This table collects calculated density of states near the Fermi level and mean nearest-neighbour distance for 11 crystals of three elements, obtained with TM in VASP. The column for mean atomic mass follows from the formula of each crystal and does not depend on the calculations.

| crystal | DOS within 0.2 eV of the Fermi level (states/eV per atom) | mean atomic mass (u) | mean nearest-neighbour distance (Å) |
|---|---|---|---|
| SrPd2O6 (P-31m) | 1.1 | 44.1 | 2.0274 |
| PtRhSi (half-Heusler) | 0.3 | 108.7 | 2.4278 |
| HfCu2P2 (P-3m1) | 0.1 | 73.5 | 2.3518 |
| Sc2AsO (R-3m) | 0.4 | 45.2 | 2.4243 |
| VCrB2 (Amm2) | 0.5 | 31.1 | 1.9783 |
| Ta2Al3Co (R-3m) | 0.8 | 83.6 | 2.5865 |
| CaAg2Ge2 (I4/mmm) | 0.3 | 80.2 | 2.6530 |
| TiTaSi4 (Amm2) | 0.4 | 56.9 | 2.5018 |
| VWB2 (Amm2) | 0.4 | 64.1 | 2.0492 |
| LaZnSi (P6_3/mmc) | 0.7 | 77.5 | 2.6921 |
| V3WSi2 (Fmm2) | 1.0 | 65.5 | 2.4598 |

LaZnSi has the largest mean nearest-neighbour distance in the table, 2.6921 Å, and VCrB2 has the smallest, 1.9783 Å. Crystals with a larger mean nearest-neighbour distance mostly have a higher mean atomic mass as well.

An exception is TiTaSi4, whose mean nearest-neighbour distance of 2.5018 Å is larger than that of HfCu2P2 (2.3518 Å), while its mean atomic mass, 56.9 u, is lower than that of HfCu2P2, 73.5 u. Likewise, LaZnSi has a larger mean nearest-neighbour distance than PtRhSi (2.6921 Å and 2.4278 Å), while its mean atomic mass is lower, with 77.5 u compared with 108.7 u.